**Band gaps of crystals that contain zinc**

Below are 15 crystals that contain zinc with their band gaps, calculated with G0W0@PBE using VASP. Before the calculations, each structure was relaxed with PBEsol. No calculation was needed for the mean atomic mass. It is fixed by each formula.

```
crystal    structure  mean atomic mass (u)  band gap (eV)
ZnCd2S3         P3m1                  64.4          2.134
ZnF2          rutile                  34.5          7.071
MgZnTl2H6      Fm-3m                  50.4          1.740
Zn2TeSe          R3m                  84.3          1.452
ZnSe          P6_3mc                  72.2          2.361
MgZn2O3        I-4m2                  33.8          2.968
MgZn3O4        Pm-3m                  35.6          2.838
MgZnO2          R-3m                  30.4          4.528
MgZnCdSe3       P3m1                  73.2          2.005
Zn2TeS         P-4m2                  72.6          1.776
Zn4TeS3         P3m1                  60.7          1.154
CdZnS2         P-4m2                  60.5          2.400
Zn2HgSeS2       P3m1                  79.1          1.284
MgZnS2         P-4m2                  38.5          4.019
MgZnO2         P-4m2                  30.4          3.757
```

The largest band gap belongs to ZnF2 (7.071 eV), the smallest band gap to Zn4TeS3 (1.154 eV). Crystals with a higher mean atomic mass tend to have a smaller band gap.

The tendency does not hold for ZnSe and MgZnTl2H6. With 72.2 u, ZnSe has a higher mean atomic mass than MgZnTl2H6 (50.4 u), while its band gap, 2.361 eV, is larger than that of MgZnTl2H6 (1.740 eV). The mean band gap is 1.461 eV among the 3 crystals that contain tellurium and 3.092 eV among the others.